## Density of states near the Fermi level, transverse speed of sound and elastic constant C11 in crystals that contain germanium

The density of states near the Fermi level, transverse speed of sound and elastic constant C11 shown here were calculated for 7 crystals that contain germanium with VASP at the PBEsol level.

```
crystal	structure	DOS within 0.2 eV of the Fermi level (states/eV per atom)	transverse speed of sound (km/s)	C11 (GPa)
Ge5Sn	I-4m2	0.05	2.68	115.28
Be2Ge	antifluorite	0.08	3.68	142.15
SrZnCuGe2	I-4m2	0.23	2.61	141.43
SrRh2Ge2	I4/mmm	0.31	2.82	195.37
SiGe	I-4m2	0.36	3.79	165.80
Mo3Ge	Pm-3n	0.52	3.58	471.73
SrPd2Ge2	I4/mmm	0.56	2.11	143.91
```

A higher elastic constant C11 tends to come with a higher density of states near the Fermi level. The trend does not always hold. SrRh2Ge2 has a higher elastic constant C11 than SrPd2Ge2 (195.37 GPa against 143.91 GPa), yet its density of states near the Fermi level is lower: 0.31 states/eV per atom compared with 0.56 states/eV per atom.